## Calculated mean nearest-neighbour distance, surface energy and work function of films with (11-20) faces

The table below lists the mean nearest-neighbour distance, surface energy and work function of 10 films with (11-20) faces, as calculated with PBEsol in the unnamed code.

```
crystal          crystal structure    film  mean nearest-neighbour distance (Å)  surface energy (J/m²)  work function (eV)
SnPb4Se5(11-20)               R-3m   6.4 Å                               2.8114                  0.546               4.130
Al2GaSb3(11-20)               P3m1   6.5 Å                               2.6539                  0.629               4.809
YAl2Si2(11-20)               P-3m1  10.4 Å                               2.5684                  1.201               4.032
TiSe(11-20)              NiAs type  10.1 Å                               2.5049                  1.191               3.836
Co3Ru4(11-20)                 R-3m   6.5 Å                               2.4493                  2.975               4.590
FeCo2(11-20)                 P-6m2   4.9 Å                               2.3553                  2.723               4.388
Si6GeC(11-20)                  R3m   7.4 Å                               2.1695                  1.277               4.942
Re3N(11-20)                  P-6m2   4.2 Å                               2.1268                  3.990               4.607
WMoC(11-20)                   P3m1   6.1 Å                               2.0619                  3.518               4.297
ZrSiC2(11-20)                 P3m1   8.3 Å                               1.9649                  1.300               4.002
```

SnPb4Se5(11-20) stands at the upper end of the range, with a mean nearest-neighbour distance of 2.8114 Å, and ZrSiC2(11-20) at the lower end, with 1.9649 Å. The mean nearest-neighbour distance and the surface energy move in opposite directions in most cases, though not in every pair of crystals.

One departure concerns Co3Ru4(11-20) and Si6GeC(11-20). With a mean nearest-neighbour distance of 2.4493 Å, Co3Ru4(11-20) exceeds Si6GeC(11-20) (2.1695 Å), while its surface energy, at 2.975 J/m², is higher than that of Si6GeC(11-20), at 1.277 J/m². The comparison of Re3N(11-20) with ZrSiC2(11-20) likewise departs from the trend. Here Re3N(11-20) exhibits the larger mean nearest-neighbour distance (2.1268 Å versus 1.9649 Å), yet its surface energy of 3.990 J/m² is higher than the 1.300 J/m² found for ZrSiC2(11-20).